### Volume per atom and formation energy for a set of crystals that contain tellurium

This section reports the volume per atom and formation energy of 6 crystals that contain tellurium. The values were computed at the PBEsol level using VASP. The mean atomic mass is determined by the formula and does not depend on the calculations.

```
crystal            volume per atom (Å³)  formation energy (eV/atom)  mean atomic mass (u)
Mg5TeSe4 (I4/m)                   21.34                       -1.16                  56.5
GaCuTeS (Amm2)                    22.50                       -0.31                  73.2
CdCoTe2 (Cm)                      27.85                        0.03                 106.6
SiGeSn2Te8 (Imm2)                 31.17                        0.10                 113.2
Cd3Hg3Te4S2 (Pm)                  31.20                       -0.26                 126.1
HgTe2I (Pmma)                     32.49                       -0.12                 145.7
```

The volume per atom ranges from 21.34 Å³ for Mg5TeSe4 to 32.49 Å³ for HgTe2I. The order by mean atomic mass and the order by volume per atom agree without exception.